Minimum optical phonon frequency and static permittivity in crystals that contain tungsten

For 12 crystals that contain tungsten, the table gives the minimum optical phonon frequency and static permittivity as calculated with PBE in VASP. The formula fixes the mean atomic mass, so no calculation enters it.

| crystal | structure | mean atomic mass (u) | min. optical phonon at Γ (cm⁻¹) | static relative permittivity |
|---|---|---|---|---|
| WN2 | P6_3/mmc | 70.62 | 121 | 14 |
| WN2 | P-6m2 | 70.62 | 555 | 14 |
| La2WO6 | R-3 | 61.96 | 65 | 19 |
| Ba2CaWO6 | I4/m | 59.46 | 23 | 29 |
| Ba2MgWO6 | Fm-3m | 57.88 | 112 | 24 |
| ZrWN2O2 | Pc | 55.85 | 115 | 34 |
| CsLiWO4 | I-4 | 55.38 | 39 | 6 |
| MgZnW2O8 | P2 | 48.78 | 87 | 17 |
| CaWO4 | I4_1/a | 47.99 | 80 | 11 |
| Sr2MgWO6 | I4/m | 47.94 | -29 | 23 |
| LiNbWO6 | R3 | 42.19 | 113 | 44 |
| Li6WO6 | R-3 | 24.73 | 171 | 13 |

The static permittivity does not follow the minimum optical phonon frequency in any clear way across these crystals. Ba2MgWO6 and LiNbWO6 have nearly the same minimum optical phonon frequency, 112 cm⁻¹ and 113 cm⁻¹, yet their static permittivity differs clearly: 24 against 44. The static permittivity is highest for LiNbWO6 and lowest for CsLiWO4: 44 against 6. In this table, a negative frequency marks an imaginary mode. An imaginary mode tells us that the structure is not stable in this form.